# The gap between filled and empty levels and maximum atomic spin moment of point defects in crystals that contain oxygen

The table lists the calculated gap between filled and empty levels and maximum atomic spin moment of 14 point defects in crystals that contain oxygen, obtained at the PBE level with CP2K 2026.2. Before these calculations, the crystal structures had been relaxed with PBEsol.

```
crystal    crystal structure                                      defect  gap between filled and empty levels (eV)  max. spin moment of an atom (μB)
Mg2Zn3O5                 R3m  Mg vacancy (site 1 of 2), cell of 29 atoms                                      0.00                             0.000
BaSrTi2O6                 Cm   O vacancy (site 2 of 4), cell of 29 atoms                                      0.00                             0.000
Ru2BiAsO6                 R3                  Ni-doped, cell of 30 atoms                                      0.00                             0.000
Cu2O                   Pn-3m            H interstitial, cell of 25 atoms                                      0.00                             0.151
CaIn2O4               spinel                  Ag-doped, cell of 28 atoms                                      0.00                             0.327
MgAl2O4                 Imma                Mg vacancy, cell of 27 atoms                                      0.00                             0.366
Li8SnO6                  R-3                                    12.5% Pb                                      0.09                             0.394
ZrHfO4                P2_1/m                  In-doped, cell of 24 atoms                                      0.27                             0.524
ZrHf3O8                 Amm2                   N-doped, cell of 24 atoms                                      0.35                             0.700
ZrHfTi2O8               Cmm2                                     3.12% P                                      0.66                             0.794
TiO2                P4_2/mnm                   N-doped, cell of 24 atoms                                      0.62                             0.800
HfO2                  Pca2_1                                     6.25% N                                      1.15                             0.845
TiGeO4                  Cmmm                Ge vacancy, cell of 23 atoms                                      0.28                             1.053
Zr2HfTiO8              P-42m                   V-doped, cell of 24 atoms                                      0.64                             1.075
```

For the 5 crystals that contain hafnium, the average maximum atomic spin moment was 0.788 μB. The remaining crystals averaged 0.343 μB. Crystals with a larger maximum atomic spin moment mostly had a larger gap between filled and empty levels as well. The tendency did not hold for the Ge vacancy in TiGeO4 and ZrHfTi2O8 with 3.12% P. Although the Ge vacancy in TiGeO4 had the larger maximum atomic spin moment, 1.053 μB against 0.794 μB, its gap between filled and empty levels was smaller (0.28 eV against 0.66 eV).